Listed below are 8 crystals that contain tellurium with their density, formation energy and volume per atom. The values were calculated in VASP at the PBEsol level.

| crystal | structure | density (g/cm³) | formation energy (eV/atom) | volume per atom (Å³) |
|---|---|---|---|---|
| Hg4TeSeS2 | P-4m2 | 7.8 | -0.153 | 28.54 |
| Ga3In5Te8 | C2 | 6.3 | -0.221 | 29.60 |
| Zn2GaAgTe4 | I-42m | 5.9 | -0.310 | 28.86 |
| CsTeCN | Pnma | 4.0 | -0.196 | 29.98 |
| Al4TeS3 | Pm-3m | 3.6 | -0.390 | 19.08 |
| Cd2Sn2TeS3 | Pmmm | 6.1 | -0.400 | 23.48 |
| Sn4TeSe2S5 | Cm | 5.1 | -0.349 | 25.10 |
| ZnCd3Hg4Te8 | Cm | 6.9 | -0.251 | 33.60 |

The formation energy ranged from -0.400 eV/atom for Cd2Sn2TeS3 to -0.153 eV/atom for Hg4TeSeS2. The formation energy tended to follow the volume per atom. Crystals whose volume per atom was larger generally showed a higher formation energy. The tendency did not hold for ZnCd3Hg4Te8 and Hg4TeSeS2. ZnCd3Hg4Te8 had a volume per atom of 33.60 Å³ and a formation energy of -0.251 eV/atom, while Hg4TeSeS2 had 28.54 Å³ and -0.153 eV/atom, so the larger volume per atom came with the lower formation energy. Although Hg4TeSeS2 and Zn2GaAgTe4 were almost equal in volume per atom (28.54 Å³ and 28.86 Å³), their formation energy was not: -0.153 eV/atom for Hg4TeSeS2 and -0.310 eV/atom for Zn2GaAgTe4.